Table of density and lattice parameter a for crystals of space group P-62m that contain nitrogen

This table collects calculated density and lattice parameter a for 11 crystals of space group P-62m that contain nitrogen, obtained with SevenNet-l3i5 in SevenNet. Mean atomic masses are taken from the formulas, while all other values are calculated.

```json
[
  {"crystal": "W6P5N", "density (g/cm³)": 13.071, "mean atomic mass (u)": 106, "a (Å)": 5.434},
  {"crystal": "TaN", "density (g/cm³)": 13.987, "mean atomic mass (u)": 97, "a (Å)": 5.235},
  {"crystal": "HfTa5N6", "density (g/cm³)": 13.682, "mean atomic mass (u)": 97, "a (Å)": 5.272},
  {"crystal": "Ta5NbN6", "density (g/cm³)": 12.913, "mean atomic mass (u)": 90, "a (Å)": 5.241},
  {"crystal": "Ta5VN6", "density (g/cm³)": 12.701, "mean atomic mass (u)": 87, "a (Å)": 5.187},
  {"crystal": "Ta4Ru2C3N3", "density (g/cm³)": 12.594, "mean atomic mass (u)": 84, "a (Å)": 5.136},
  {"crystal": "Ta2NbN3", "density (g/cm³)": 11.748, "mean atomic mass (u)": 83, "a (Å)": 5.257},
  {"crystal": "Ta4Nb2C3N3", "density (g/cm³)": 12.054, "mean atomic mass (u)": 82, "a (Å)": 5.218},
  {"crystal": "Ta4V2C3N3", "density (g/cm³)": 11.995, "mean atomic mass (u)": 75, "a (Å)": 5.048},
  {"crystal": "Ti2Ta4C3N3", "density (g/cm³)": 11.318, "mean atomic mass (u)": 75, "a (Å)": 5.171},
  {"crystal": "Cr2MoN3", "density (g/cm³)": 7.520, "mean atomic mass (u)": 40, "a (Å)": 4.811}
]
```

Of all entries, W6P5N has the largest lattice parameter a, 5.434 Å, and Cr2MoN3 the smallest, 4.811 Å. Where the mean atomic mass is higher, the lattice parameter a is usually larger too.

Against this tendency, TaN combines a higher mean atomic mass than Ta2NbN3 (97 u against 83 u) with a lattice parameter a that is smaller (5.235 Å against 5.257 Å). The tendency also fails for Ta4Ru2C3N3 relative to Ta4Nb2C3N3: despite a higher mean atomic mass (84 u against 82 u), Ta4Ru2C3N3 shows a smaller lattice parameter a, namely 5.136 Å against 5.218 Å.